Table of Debye temperature and minimum direct gap for crystals that contain germanium

The following table covers 6 crystals that contain germanium and gives their Debye temperature and minimum direct gap as calculated with PBE in CP2K.

<table>
<tr><th>crystal</th><th>elastic Debye temperature (K)</th><th>minimum direct gap (eV)</th></tr>
<tr><td>TiGeO3 (cubic perovskite)</td><td>613</td><td>2.1</td></tr>
<tr><td>Ti2GeO6 (C2)</td><td>286</td><td>3.7</td></tr>
<tr><td>SiGe2SnO8 (Pmmm)</td><td>688</td><td>0.9</td></tr>
<tr><td>GeSiC2 (P-4m2)</td><td>883</td><td>2.0</td></tr>
<tr><td>Si2Ge (I-4m2)</td><td>498</td><td>0.6</td></tr>
<tr><td>Ge2Se3S (C2)</td><td>183</td><td>1.8</td></tr>
</table>

At 3.7 eV, the minimum direct gap of Ti2GeO6 is the largest in the set. Si2Ge has the smallest, 0.6 eV. These results do not tie the minimum direct gap to the Debye temperature in any consistent way.